## Density, mean nearest-neighbour distance and net spin moment per atom of crystals of space group P4/mmm

Calculated density, mean nearest-neighbour distance and net spin moment per atom for 10 crystals of space group P4/mmm. Method: PBE. Code: GPAW.

```
crystal    density (g/cm³)  mean nearest-neighbour distance (Å)  net moment per atom (μB)
Fe6SiGe              7.659                                2.537                      1.58
LaVSO2               5.637                                2.231                      0.33
Fe3Co2Pd             8.757                                2.499                      2.05
K2FeAgH6             3.334                                1.938                      0.22
RbLaRu2O6            6.906                                2.127                      0.08
LaFeSO2              5.925                                2.224                      0.64
K2FeAuH6             4.462                                1.932                      0.22
Mn2FeSnC             8.367                                2.104                      0.65
MnFeCo2              8.099                                2.470                      2.23
SrFeCO2              5.171                                2.090                      0.34
```

The net spin moment per atom of MnFeCo2 is the largest here, 2.23 μB. That of RbLaRu2O6 is the smallest, 0.08 μB. Trend: higher density, larger net spin moment per atom. It holds for most rows, not all. Not all pairs follow. For RbLaRu2O6, density is 6.906 g/cm³ and net spin moment per atom is 0.08 μB. For SrFeCO2, density is 5.171 g/cm³ and net spin moment per atom is 0.34 μB. So the higher density comes with the smaller net spin moment per atom here. Mean net spin moment per atom for the 4 crystals that contain oxygen: 0.35 μB. For the rest: 1.16 μB.